**Table of volume per atom and maximum zone-centre phonon frequency without LO shift for crystals of space group Pm that contain silicon**

This memo covers 11 crystals of space group Pm that contain silicon. For each one the table gives the volume per atom and maximum zone-centre phonon frequency without LO shift, calculated with MACE-MPA-0 in MACE 0.3.16.

| crystal | volume per atom (Å³) | max. phonon at Γ, no LO shift (cm⁻¹) |
|---|---|---|
| Co2PdIrSi4 | 13.2 | 383.6 |
| Ti4CoNi3Si4 | 13.2 | 395.0 |
| Nb7NiSi8 | 15.0 | 406.2 |
| CoNi2PtSi4 | 12.8 | 390.8 |
| NiPtIr2Si4 | 14.2 | 422.5 |
| Ti7CoSi8 | 14.3 | 408.0 |
| CoPtSiGe | 14.2 | 359.6 |
| TiPtRu2Si4 | 14.5 | 360.9 |
| Ni5Pd3Si8 | 13.1 | 375.5 |
| Co3IrSi4 | 12.4 | 415.9 |
| NiPd2PtSi4 | 14.2 | 373.8 |

- The volume per atom ranges from 12.4 Å³ for Co3IrSi4 to 15.0 Å³ for Nb7NiSi8.
- Knowing the volume per atom of a crystal in this set tells me little about its maximum zone-centre phonon frequency without LO shift.
- Averaged over the 6 crystals that contain cobalt, the volume per atom is 13.3 Å³, against 14.2 Å³ for the rest.